Calculations with PBEsol in the unnamed plane-wave code were carried out for 6 magnesium-doped crystals that contain oxygen. The table gives the resulting substitution energy, gap between filled and empty levels and distance to the site's neighbours.

| crystal | crystal structure | defect | substitution energy (eV) | gap between filled and empty levels (eV) | mean distance to neighbours (Å) |
|---|---|---|---|---|---|
| LiO | P6_3/mmc | Mg-doped, cell of 32 atoms | 0.1 | 0.000 | 2.010 |
| ZnCdO2 | P-4m2 | Mg-doped, cell of 32 atoms | -2.4 | 0.040 | 1.984 |
| Ba2LaSbO6 | R-3 | Mg-doped, cell of 40 atoms | 4.4 | 0.000 | 2.200 |
| LiCr3O8 | Pnnm | Mg-doped, cell of 48 atoms | -1.2 | 0.000 | 2.079 |
| LiGeBO4 | I-4 | Mg-doped, −1.2% biaxial strain in the (001) plane, cell of 56 atoms | 1.7 | 0.000 | 1.977 |
| PbTiO3 | P4mm | Mg-doped, cell of 40 atoms | 5.2 | 0.000 | 2.033 |

A higher substitution energy mostly goes together with a smaller gap between filled and empty levels in this table. Defect energies are stated for neutral defects, with atoms exchanged with the pure elements.